# Calculated density of states near the Fermi level and defect formation energy of point defects in crystals that contain germanium

Using PBEsol as implemented in GPAW, the density of states near the Fermi level and defect formation energy were calculated for 9 point defects in crystals that contain germanium. The results are shown below.

| crystal | crystal structure | defect | DOS within 0.4 eV of the Fermi level (states/eV per atom) | defect formation energy (eV) |
|---|---|---|---|---|
| Ti5Ge3 | P6_3/mcm | C interstitial, cell of 33 atoms | 0.7 | -2.202 |
| MnAlGe | P4/nmm | Mn-on-Al antisite, cell of 24 atoms | 0.6 | 0.942 |
| BaAlGe | P-6m2 | Al vacancy, cell of 23 atoms | 0.6 | 1.086 |
| VW4Si7Ge3 | Cm | Si vacancy (site 3 of 7), cell of 29 atoms | 0.4 | 2.686 |
| Ti4AlGeC2 | P-6m2 | Al-on-Ti antisite (site 1 of 2), cell of 32 atoms | 0.4 | 1.828 |
| WSiGe | P4/nmm | Ge vacancy, cell of 23 atoms | 0.4 | 1.731 |
| Pt2SiGe | Pmma | Ge-on-Pt antisite (next to 2 Ge and 4 Si), cell of 32 atoms | 0.3 | 3.606 |
| MoSiGe | Pnma | H interstitial, cell of 25 atoms | 0.1 | 0.585 |
| SiGe4Sn | P3m1 | Sn-on-Ge antisite (next to 3 Ge and 1 Sn), cell of 24 atoms | 0.1 | 0.113 |

For this set, the density of states near the Fermi level and the defect formation energy appear to be unrelated. In this set, no crystal has a defect formation energy above that of the Ge-on-Pt antisite in Pt2SiGe (3.606 eV), and none has one below that of the C interstitial in Ti5Ge3 (-2.202 eV).